The table below lists the lattice parameter a and band gap of 12 crystals of space group P6_3mc, calculated with PBE+D3(BJ) in Quantum ESPRESSO.

```
crystal   a (Å)  band gap (eV)
CdCl2      3.85           3.54
CdBr2      4.00           2.81
LaTeCl     4.75           2.21
CdI2       4.25           2.15
GeC        3.23           2.11
GaN        3.14           1.29
Ga2SeS     3.68           1.19
GaInS2     3.72           0.97
HgPbTeSe   4.40           0.50
In2SbI     4.60           0.48
ZnPbTe2    4.33           0.37
SnTe2      4.19           0.00
```

When lattice parameter a is compared with band gap, no clear pattern is found for these crystals. The series CdCl2 3.54 eV, CdBr2 2.81 eV, CdI2 2.15 eV differs only in one element, taken from successive rows of the same group. The band gap falls steadily along it.